## Calculated densities of states near the Fermi level of crystals that contain oxygen

The table below lists the densities of states near the Fermi level of 7 crystals that contain oxygen, calculated with BLYP in Quantum ESPRESSO. Structural relaxation was carried out separately, using PBEsol, before the properties were calculated. The mean atomic mass column is taken from the formula rather than from the calculations. Whether each of these crystals can be made is not something this type of calculation can establish, and some exist only on paper.

```
crystal    structure  mean atomic mass (u)  DOS within 0.2 eV of the Fermi level (states/eV per atom)
BaTaNb2O6         Cm                  60.0                                                      0.324
ZnWO3           R-3c                  59.4                                                      0.419
GaAgSO          P3m1                  56.4                                                      0.394
CuO         P4_2/mmc                  39.8                                                      0.549
YTiAl2O6      P4/mmm                  28.7                                                      0.189
VO2           rutile                  27.6                                                      0.502
Li4NbO4         I4/m                  20.5                                                      0.030
```

No clear trend links the mean atomic mass to the density of states near the Fermi level across this set.